**Table of maximum shift of a host atom and outward shift of the neighbours for silicon vacancies in crystals that contain carbon**

Here you find calculated maximum shift of a host atom and outward shift of the neighbours for 10 silicon vacancies in crystals that contain carbon. The method is Tersoff, and the program is LAMMPS 22 Jul 2025.

| crystal | crystal structure | defect | max. shift of a host atom (Å) | mean outward shift of neighbours (Å) |
|---|---|---|---|---|
| Si5C3 | P-43m | Si vacancy (next to 4 Si), cell of 31 atoms | 0.09 | −0.1 |
| Si3C | P-4m2 | Si vacancy (next to 4 Si), cell of 31 atoms | 0.10 | 0.0 |
| SiC | P6_3mc | Si vacancy (site 2 of 2), +4.5% biaxial strain in the (0001) plane, cell of 31 atoms | 0.10 | 0.1 |
| Si2C | Imm2 | Si vacancy (next to 4 Si), cell of 29 atoms | 0.30 | 0.0 |
| Si7C | P-43m | Si vacancy (next to 4 Si), cell of 31 atoms | 0.49 | −0.3 |
| Si11C | Pm | Si vacancy (site 8 of 11), cell of 23 atoms | 0.55 | 0.3 |
| Si5C | P-6m2 | Si vacancy (site 1 of 5), cell of 35 atoms | 0.56 | 0.4 |
| Si15C | Amm2 | Si vacancy (site 8 of 11), cell of 31 atoms | 0.59 | 0.4 |
| Si4C | C2/m | Si vacancy (site 2 of 4), cell of 29 atoms | 0.66 | −0.4 |
| Si9C | R3m | Si vacancy (site 6 of 9), cell of 39 atoms | 0.96 | −0.3 |

The Si vacancy in Si9C has the largest maximum shift of a host atom in the table, with 0.96 Å. The Si vacancy in Si5C3 has the smallest maximum shift of a host atom, with 0.09 Å. Plot maximum shift of a host atom against outward shift of the neighbours for these crystals. The points show no clear pattern.